# Crystals of space group P-3m1, calculated elastic constant C12, elastic constant C33, maximum zone-centre phonon frequency without LO shift and minimum optical phonon frequency

For 10 crystals of space group P-3m1, elastic constant C12, elastic constant C33, maximum zone-centre phonon frequency without LO shift and minimum optical phonon frequency were calculated with SevenNet-l3i5 using SevenNet and are tabulated below.

```
crystal    C12 (GPa)  C33 (GPa)  max. phonon at Γ, no LO shift (cm⁻¹)  min. optical phonon at Γ (cm⁻¹)
Li3Bi2PS6      40.31         61                                 424.7                          -257.74
Ge2SnS3        35.48         79                                 255.9                          -109.47
Sr2ReGeO6      43.42        158                                 630.7                           -97.65
Sr2CrGeO6      61.21        228                                 619.3                           -75.62
Pt2Si3        211.35        151                                 313.8                            25.22
ZnCu2PbO4      67.63        237                                 722.7                            27.60
Co3Ni2Ag      159.77        303                                 347.9                            44.04
LaAl2Pb2       42.32         67                                 263.8                            44.63
BaCa2F6        54.32        111                                 366.4                            77.81
Co2RuSi6      144.65        228                                 430.2                            99.58
```

On the whole, the elastic constant C33 is higher where the elastic constant C12 is higher. Compared with ZnCu2PbO4, Pt2Si3 has the higher elastic constant C12 (211.35 GPa against 67.63 GPa), yet its elastic constant C33 of 151 GPa is lower than the 237 GPa of ZnCu2PbO4. Of all entries, Co3Ni2Ag has the highest elastic constant C33 and Li3Bi2PS6 the lowest elastic constant C33, at 303 GPa and 61 GPa. The table gives imaginary frequencies as negative values. Any such value means that the structure is not stable in this form.